# Calculated mean nearest-neighbour distance, formation energy and density for crystals of space group I4/mmm that contain palladium

Using UPET 0.3.1, the mean nearest-neighbour distance, formation energy and density of the 17 crystals of space group I4/mmm that contain palladium collected in this table were computed with PET-OMat-S. The mean atomic mass is not a calculated result but follows directly from the chemical formula.

| crystal | mean nearest-neighbour distance (Å) | formation energy (eV/atom) | density (g/cm³) | mean atomic mass (u) |
|---|---|---|---|---|
| Pd2Pt | 2.79 | −0.03 | 14.71 | 136 |
| HfPd2 | 2.80 | −0.83 | 12.63 | 130 |
| LuPd2 | 2.89 | −0.84 | 11.66 | 129 |
| CuPd3 | 2.72 | −0.07 | 10.95 | 96 |
| Ag5Pd3 | 2.86 | −0.07 | 10.63 | 107 |
| Ni5Pd3 | 2.60 | 0.04 | 10.09 | 77 |
| MgPd3 | 2.79 | −0.49 | 9.12 | 86 |
| Fe2Ni5Pd | 2.54 | −0.06 | 9.08 | 64 |
| MnAlPd2 | 2.68 | −0.60 | 8.31 | 74 |
| Mn2NiPd | 2.63 | −0.09 | 8.30 | 69 |
| LaPd2P2 | 2.55 | −1.02 | 7.73 | 83 |
| BaPd2As2 | 2.78 | −0.74 | 7.68 | 100 |
| SrPd2As2 | 2.74 | −0.76 | 7.33 | 90 |
| Ti2Pd | 2.75 | −0.46 | 6.93 | 67 |
| CaPd2As2 | 2.68 | −0.73 | 6.87 | 81 |
| CaPd2P2 | 2.50 | −0.86 | 6.16 | 63 |
| Na2PdH4 | 1.89 | −0.28 | 2.82 | 22 |

There is a general tendency for the mean atomic mass to be higher where the density is higher. Compared with BaPd2As2, Ni5Pd3 has a higher density (10.09 g/cm³ vs. 7.68 g/cm³) and still a lower mean atomic mass (77 u vs. 100 u), contrary to the trend. Despite its heavier atoms, BaPd2As2 is less dense than Ni5Pd3. The reason is the larger room each atom of BaPd2As2 occupies, 21.630 Å³ compared with 12.611 Å³, since density is mean atomic mass over volume per atom. At the upper end of the range of density lies Pd2Pt with 14.71 g/cm³, and at the lower end Na2PdH4 with 2.82 g/cm³.